Films that contain niobium: minimum direct gap, electron affinity and ionisation energy

The table below lists the minimum direct gap, electron affinity and ionisation energy of 14 films that contain niobium, all calculated with r2SCAN in VASP.

\begin{tabular}{lrrrrr}
\hline
crystal & crystal structure & film & minimum direct gap (eV) & electron affinity (eV) & ionisation energy (eV) \\
\hline
NbN(110) & I4\_1md & 6.1 Å & 0.42 & 2.628 & 2.9 \\
NbRuSb(110) & half-Heusler & 8.7 Å & 0.34 & 4.085 & 4.3 \\
HfNbO4(100) & P-42\_1m & 9.6 Å & 0.62 & 3.811 & 4.4 \\
NbSi3C4(11-20) & R3m & 6.3 Å & 0.47 & 4.193 & 4.6 \\
TaNbAsP(010) & Imm2 & 3.4 Å & 0.17 & 4.867 & 5.0 \\
Nb2O5(010) & Pmmn & 12.8 Å & 2.65 & 4.357 & 6.1 \\
NaNbO3(11-20) & R3c & 11.0 Å & 3.04 & 3.763 & 6.8 \\
NbVO5(010) & Cm & 5.6 Å & 2.16 & 4.821 & 6.8 \\
ScNbO4(001) & P2/c & 10.1 Å & 3.47 & 3.543 & 7.0 \\
NbAlO4(010) & Pbcn & 11.3 Å & 3.22 & 3.942 & 7.1 \\
LaNbO4(001) & I4\_1/a & 11.7 Å & 4.48 & 2.781 & 7.2 \\
NbBiO4(110) & Cmc2\_1 & 3.8 Å & 3.54 & 3.764 & 7.2 \\
Sc2TaNbO8(001) & Immm & 10.3 Å & 2.46 & 4.862 & 7.3 \\
NbVBi2O8(100) & I-4m2 & 11.1 Å & 2.94 & 4.634 & 7.5 \\
\hline
\end{tabular}

No crystal here has an ionisation energy above that of NbVBi2O8(100), 7.5 eV, and none falls below that of NbN(110), 2.9 eV. Where the ionisation energy is higher, the minimum direct gap tends to be larger too. With an ionisation energy of 7.3 eV, Sc2TaNbO8(001) outranks ScNbO4(001) at 7.0 eV. Its minimum direct gap, however, comes out smaller: 2.46 eV for Sc2TaNbO8(001) against 3.47 eV for ScNbO4(001). LaNbO4(001) and Sc2TaNbO8(001) have nearly the same ionisation energy, 7.2 eV and 7.3 eV, but clearly different minimum direct gaps, 4.48 eV and 2.46 eV.